The table below gives the band gap, electron affinity and mean nearest-neighbour distance of 10 films that contain indium, as calculated with r2SCAN in VASP.

```
crystal,crystal structure,film,band gap (eV),electron affinity (eV),mean nearest-neighbour distance (Å)
NaInSe2(11-20),R-3m,4.0 Å,2.686,3.14,2.676
InCl(100),Cmcm,4.3 Å,2.898,2.87,2.821
Ga2In3P5(100),I-4m2,4.0 Å,1.685,3.84,2.387
GaIn2SbAs2(010),Cm,4.3 Å,1.591,3.64,2.516
InAlN2(010),Cm,5.0 Å,1.085,4.24,1.903
ZnInAgTe3(010),Cm,8.9 Å,1.570,3.76,2.668
AlInTl2Se4(100),I-42m,4.0 Å,1.396,4.47,2.676
InN(10-10),wurtzite,6.1 Å,0.774,4.49,2.072
AlGaInP3(010),Cm,5.9 Å,0.909,4.79,2.366
Al2InP3(100),Imm2,5.9 Å,0.872,4.83,2.365
```

- Where the band gap is larger, the electron affinity is mostly smaller.
- This does not hold for Ga2In3P5(100) and GaIn2SbAs2(010). The band gap of Ga2In3P5(100) is larger (1.685 eV against 1.591 eV), but its electron affinity is larger, at 3.84 eV against 3.64 eV.
- Averaged over the 4 crystals that contain aluminium, the electron affinity comes to 4.58 eV. The other crystals give a mean of 3.62 eV.
- The largest electron affinity in the table is found for Al2InP3(100) (4.83 eV), and the smallest for InCl(100) (2.87 eV).